# Calculated work function, mean nearest-neighbour distance and surface energy for films that contain silicon

We ran PBE calculations in GPAW 26.7.0 for 10 films that contain silicon, and the table shows the resulting work function, mean nearest-neighbour distance and surface energy.

```
crystal	crystal structure	film	work function (eV)	mean nearest-neighbour distance (Å)	surface energy (J/m²)
TiSiGe(001)	C2/c	4.4 Å	3.855	2.520	1.53
Ni2SiGe(110)	Pmm2	4.6 Å	4.752	2.350	0.82
Pt2SiGe(100)	Pmn2_1	5.5 Å	4.746	2.433	1.23
Ti3Pt3SiGe2(100)	I-4m2	4.2 Å	4.410	2.488	1.62
HfTiSi2Ge2(100)	C2	8.8 Å	4.073	2.607	1.47
GeSiC2(110)	P4/mmm	6.4 Å	4.449	2.057	0.82
WSiGe(010)	Fmm2	14.0 Å	4.376	2.577	1.90
Ti2GaSi(010)	Pmc2_1	5.1 Å	4.394	2.599	1.97
TiVSi4(010)	P2_1/m	3.6 Å	4.417	2.441	1.58
W2MoSi6(100)	C2/m	3.9 Å	4.492	2.523	2.34
```

Grouping the rows helps here: the crystals that contain germanium, 7 in all, have a mean surface energy of 1.34 J/m², and the others have a mean of 1.96 J/m². As a rule of thumb for this set, the higher the surface energy, the larger the mean nearest-neighbour distance, with some exceptions. An example that goes the other way: the surface energy of Ti3Pt3SiGe2(100) (1.62 J/m²) is higher than that of HfTiSi2Ge2(100) (1.47 J/m²), and still Ti3Pt3SiGe2(100) has a smaller mean nearest-neighbour distance, 2.488 Å compared with 2.607 Å.